### Computed values of maximum zone-centre phonon frequency without LO shift, density and volume per atom in crystals that contain tellurium

The workflow computed maximum zone-centre phonon frequency without LO shift, density and volume per atom for 9 crystals that contain tellurium. It used PBEsol as the method and GPAW 26.7.0 as the program. The results are collected in the following table. The mean atomic mass is not a calculated result. It follows directly from the chemical formula.

```json
[
  {"crystal": "SnTeO4 (Cmmm)", "max. phonon at Γ, no LO shift (cm⁻¹)": 655, "density (g/cm³)": 6.50, "volume per atom (Å³)": 13.2, "mean atomic mass (u)": 51.72},
  {"crystal": "Ca3TeC (Pm-3m)", "max. phonon at Γ, no LO shift (cm⁻¹)": 361, "density (g/cm³)": 3.54, "volume per atom (Å³)": 24.4, "mean atomic mass (u)": 51.97},
  {"crystal": "FeTeSe (Pmn2_1)", "max. phonon at Γ, no LO shift (cm⁻¹)": 297, "density (g/cm³)": 8.01, "volume per atom (Å³)": 18.1, "mean atomic mass (u)": 87.47},
  {"crystal": "MgTe (P6_3mc)", "max. phonon at Γ, no LO shift (cm⁻¹)": 276, "density (g/cm³)": 3.78, "volume per atom (Å³)": 33.3, "mean atomic mass (u)": 75.95},
  {"crystal": "CdHgTeS (R3m)", "max. phonon at Γ, no LO shift (cm⁻¹)": 259, "density (g/cm³)": 6.67, "volume per atom (Å³)": 29.4, "mean atomic mass (u)": 118.16},
  {"crystal": "SnPb2Te2S (P-3m1)", "max. phonon at Γ, no LO shift (cm⁻¹)": 179, "density (g/cm³)": 7.63, "volume per atom (Å³)": 29.7, "mean atomic mass (u)": 136.73},
  {"crystal": "Sn2TeSe (R-3m)", "max. phonon at Γ, no LO shift (cm⁻¹)": 128, "density (g/cm³)": 6.48, "volume per atom (Å³)": 28.5, "mean atomic mass (u)": 111.00},
  {"crystal": "Pb2TeSe (R-3m)", "max. phonon at Γ, no LO shift (cm⁻¹)": 123, "density (g/cm³)": 8.41, "volume per atom (Å³)": 30.6, "mean atomic mass (u)": 155.24},
  {"crystal": "Pb2TeSe (P-4m2)", "max. phonon at Γ, no LO shift (cm⁻¹)": 121, "density (g/cm³)": 6.08, "volume per atom (Å³)": 42.4, "mean atomic mass (u)": 155.24}
]
```

As a rule, the maximum zone-centre phonon frequency without LO shift is lower in crystals whose volume per atom is larger. The tendency does not hold for every pair. For MgTe, the volume per atom is larger than for Sn2TeSe (33.3 Å³ and 28.5 Å³), but the maximum zone-centre phonon frequency without LO shift is higher (276 cm⁻¹ and 128 cm⁻¹). The volume per atom ranges from 13.2 Å³ for SnTeO4 to 42.4 Å³ for Pb2TeSe (P-4m2).